**Computed density, volume per atom and density of states near the Fermi level in a set of crystals that contain tungsten**

For 9 crystals that contain tungsten, the density, volume per atom and density of states near the Fermi level were calculated with AM05, using VASP 6.6.1. The results are given in the following table.

| crystal | structure | density (g/cm³) | volume per atom (Å³) | DOS within 0.2 eV of the Fermi level (states/eV per atom) |
|---|---|---|---|---|
| Cs2WCl6 | Fm-3m | 3.856 | 31.69 | 1.4 |
| WAs2 | C2/m | 11.175 | 16.53 | 0.4 |
| TaNb3W4 | Cmmm | 15.099 | 16.43 | 0.7 |
| W5Mo3 | R32 | 15.894 | 15.76 | 0.5 |
| Al2W | Cmmm | 8.841 | 14.89 | 0.6 |
| TiAlRuW | F-43m | 10.138 | 14.73 | 1.2 |
| Ti2NbRu4W | Pmmm | 11.157 | 14.45 | 0.8 |
| AlWN2 | P3m1 | 9.013 | 11.00 | 0.7 |
| Nb2WCN2 | Amm2 | 10.689 | 10.61 | 0.1 |

The density of states near the Fermi level does not follow the volume per atom in any evident way here. Among these crystals the volume per atom is largest for Cs2WCl6 (31.69 Å³) and smallest for Nb2WCN2 (10.61 Å³). The volume per atom of Al2W is 14.89 Å³ and that of TiAlRuW is 14.73 Å³, almost equal. Their density of states near the Fermi level, however, differs clearly: 0.6 states/eV per atom against 1.2 states/eV per atom.